Calculated mean nearest-neighbour distance and surface energy for films that contain iron

I ran EAM calculations in LAMMPS for 8 films that contain iron. The table gives their mean nearest-neighbour distance and surface energy.

<table>
<tr><th>crystal</th><th>crystal structure</th><th>film</th><th>mean nearest-neighbour distance (Å)</th><th>surface energy (J/m²)</th></tr>
<tr><td>FeCo2Pt(010)</td><td>C2/m</td><td>3.9 Å</td><td>2.4761</td><td>2.633</td></tr>
<tr><td>FeCo2Pt3(110)</td><td>P4/mmm</td><td>7.5 Å</td><td>2.5714</td><td>2.598</td></tr>
<tr><td>Fe3Pt(111)</td><td>Cu3Au type</td><td>4.2 Å</td><td>2.4751</td><td>2.099</td></tr>
<tr><td>FeCo2Pd(110)</td><td>P4mm</td><td>7.5 Å</td><td>2.4763</td><td>1.837</td></tr>
<tr><td>Fe3CoNiPd(010)</td><td>Amm2</td><td>7.3 Å</td><td>2.5034</td><td>1.724</td></tr>
<tr><td>AlFe2Co3(110)</td><td>P4/mmm</td><td>8.1 Å</td><td>2.4450</td><td>1.689</td></tr>
<tr><td>Fe3Co2(010)</td><td>Fmmm</td><td>5.9 Å</td><td>2.4395</td><td>1.687</td></tr>
<tr><td>Fe2Co(010)</td><td>Fmmm</td><td>7.9 Å</td><td>2.4394</td><td>1.665</td></tr>
</table>

The largest mean nearest-neighbour distance belongs to FeCo2Pt3(110), with 2.5714 Å. The smallest belongs to Fe2Co(010), with 2.4394 Å. Crystals with a larger mean nearest-neighbour distance mostly have a higher surface energy as well. It is a tendency, not a strict rule. Fe3CoNiPd(010) and FeCo2Pt(010) go against this. Fe3CoNiPd(010) has the larger mean nearest-neighbour distance, 2.5034 Å against 2.4761 Å. Yet its surface energy is lower, 1.724 J/m² against 2.633 J/m². FeCo2Pt(010) and FeCo2Pd(110) have nearly the same mean nearest-neighbour distance, 2.4761 Å and 2.4763 Å. Their surface energy differs clearly, 2.633 J/m² against 1.837 J/m².